Let's look at 13 crystals that contain lead. We use CP2K 2026.2 with LDA to calculate their transverse speed of sound, volume per atom, bulk modulus and Poisson's ratio, and the table sums them up.

\begin{tabular}{lrrrrr}
\hline
crystal & structure & transverse speed of sound (km/s) & volume per atom (Å³) & bulk modulus (GPa) & Poisson's ratio \\
\hline
SiGePbC & P3m1 & 2.90 & 18.63 & 92 & 0.2318 \\
Si2Ge3Pb & Imm2 & 2.89 & 23.01 & 70 & 0.2201 \\
SnPb3S4 & Cmmm & 2.21 & 24.09 & 65 & 0.2641 \\
PbS & rock salt & 2.12 & 24.48 & 66 & 0.2658 \\
Pb2SeS & P4/nmm & 1.99 & 25.76 & 60 & 0.2665 \\
YPb3 & Cu3Au type & 1.13 & 26.43 & 62 & 0.3936 \\
LaSn2Pb & P4/mmm & 1.79 & 26.89 & 63 & 0.3009 \\
CaPb3 & Cu3Au type & 1.44 & 27.22 & 48 & 0.3107 \\
CdPb2Te2S & P-3m1 & 1.73 & 27.58 & 58 & 0.3142 \\
Pb7TeSe6 & C2/m & 1.95 & 27.74 & 57 & 0.2550 \\
Pb2TeS & R-3m & 1.98 & 28.07 & 56 & 0.2538 \\
Hg3PbSe4 & P-43m & 0.77 & 30.22 & 51 & 0.4563 \\
SnPb3Te4 & Cmmm & 1.98 & 31.70 & 49 & 0.2303 \\
\hline
\end{tabular}

The transverse speed of sound runs from 0.77 km/s for Hg3PbSe4 up to 2.90 km/s for SiGePbC. Transverse speed of sound and Poisson's ratio tend to pull in opposite directions here: a higher transverse speed of sound usually comes with a lower Poisson's ratio. One exception shows up with SnPb3S4 and SnPb3Te4: SnPb3S4 has the higher transverse speed of sound (2.21 km/s against 1.98 km/s), and still its Poisson's ratio is higher, 0.2641 against 0.2303.